### Calculated values of density, mean nearest-neighbour distance, formation energy and effective electron mass for a set of crystals of space group I4_1/amd

Each row below is one of 10 crystals of space group I4_1/amd, with its density, mean nearest-neighbour distance, formation energy and effective electron mass as calculated by GPAW using r2SCAN.

| crystal | density (g/cm³) | mean nearest-neighbour distance (Å) | formation energy (eV/atom) | electron mass (mₑ) |
|---|---|---|---|---|
| YVS4 | 3.078 | 2.248 | −1.4727 | 0.62 |
| TiO2 | 3.855 | 1.937 | −3.3040 | 0.63 |
| LuVS4 | 4.237 | 2.235 | −1.3926 | 0.60 |
| HfSiS4 | 4.433 | 2.207 | −1.1766 | 0.36 |
| CaCu2O2 | 5.054 | 1.936 | −1.5111 | 0.25 |
| LuVSe4 | 5.602 | 2.358 | −1.1185 | 0.54 |
| HfSiSe4 | 5.882 | 2.351 | −0.8433 | 0.22 |
| BaCu2O2 | 5.919 | 2.000 | −1.4543 | 0.36 |
| CaHfN2 | 7.918 | 2.222 | −1.6873 | 0.19 |
| LuTaO4 | 8.241 | 1.908 | −3.3601 | 0.57 |

On the whole, formation energy and mean nearest-neighbour distance rise together here: a higher formation energy usually comes with a larger mean nearest-neighbour distance. The trend does not hold for HfSiS4 and YVS4. HfSiS4 has a higher formation energy than YVS4 (−1.1766 eV/atom and −1.4727 eV/atom). Its mean nearest-neighbour distance of 2.207 Å is still smaller than the 2.248 Å of YVS4. BaCu2O2 and CaHfN2 form another exception. The formation energy of BaCu2O2 is −1.4543 eV/atom and that of CaHfN2 is −1.6873 eV/atom, so BaCu2O2 has the higher formation energy of the two. Its mean nearest-neighbour distance, however, is smaller: 2.000 Å for BaCu2O2 against 2.222 Å for CaHfN2.